Calculated with rev-vdW-DF2 in CP2K, the density and mean nearest-neighbour distance of 7 crystals that contain vanadium are collected in the table below. Mean atomic masses were derived from the formulas, not obtained from the calculations.

| crystal | structure | density (g/cm³) | mean atomic mass (u) | mean nearest-neighbour distance (Å) |
|---|---|---|---|---|
| Ta4VWC6 | P3m1 | 13.506 | 85.9 | 2.18 |
| TaV2B6 | R-3m | 7.723 | 38.6 | 1.94 |
| NbVWSi6 | P2 | 6.652 | 55.1 | 2.52 |
| V2W2SeS7 | Pm | 5.921 | 64.4 | 2.39 |
| VC | rock salt | 5.841 | 31.5 | 2.08 |
| VB2 | P6/mmm | 5.162 | 24.2 | 1.91 |
| V2O5 | Cmcm | 2.974 | 26.0 | 1.70 |

Crystals with a higher density mostly have a higher mean atomic mass as well, though not in every case. Compare TaV2B6 with V2W2SeS7. The density of TaV2B6 is higher (7.723 g/cm³ against 5.921 g/cm³), yet its mean atomic mass (38.6 u) is lower than that of V2W2SeS7 (64.4 u). Why is V2W2SeS7 less dense than TaV2B6 when its atoms are heavier? Each atom takes up more room, 18.064 Å³ against 8.306 Å³, and that accounts for it. The 3 crystals that contain tungsten have a mean density of 8.693 g/cm³. The others average 5.425 g/cm³.